The bulk modulus and minimum optical phonon frequency of crystals with the half-Heusler structure

The table summarizes PBEsol results from VASP for the bulk modulus and minimum optical phonon frequency of 15 crystals with the half-Heusler structure.

| crystal | bulk modulus (GPa) | min. optical phonon at Γ (cm⁻¹) |
|---|---|---|
| KInSn | 25.9 | 114.1 |
| LiInSn | 39.2 | 149.0 |
| LiCuBi | 48.3 | 124.8 |
| ZnAgSb | 77.4 | 92.9 |
| AuSiAs | 109.3 | 142.4 |
| YPtAs | 113.5 | 124.0 |
| MgNiP | 117.1 | 217.9 |
| HfAlPd | 130.1 | 168.2 |
| TiAlAu | 130.5 | 228.5 |
| ScNiP | 142.5 | 259.1 |
| NbFeBi | 163.9 | 181.9 |
| VOsSb | 195.2 | 191.7 |
| TaPtSi | 203.4 | 169.5 |
| VCoSi | 209.3 | 308.7 |
| PtIrSi | 261.1 | 187.6 |

At one end of the range sits PtIrSi, with a bulk modulus of 261.1 GPa. At the other end is KInSn, with 25.9 GPa. Looking down the table, the crystals with a higher minimum optical phonon frequency mostly show a higher bulk modulus as well. Not every crystal follows this pattern. Compare MgNiP and TaPtSi, whose minimum optical phonon frequency values are 217.9 cm⁻¹ and 169.5 cm⁻¹, respectively. Although the minimum optical phonon frequency of MgNiP is higher, its bulk modulus (117.1 GPa) is lower than that of TaPtSi (203.4 GPa). We see a further exception when comparing ScNiP with PtIrSi. The minimum optical phonon frequency is higher for ScNiP than for PtIrSi (259.1 cm⁻¹ and 187.6 cm⁻¹), whereas the bulk modulus of ScNiP, 142.5 GPa, is lower than the 261.1 GPa of PtIrSi. Of the crystals in the table, 4 contain silicon. Their mean bulk modulus is 195.8 GPa, against 107.6 GPa for the others.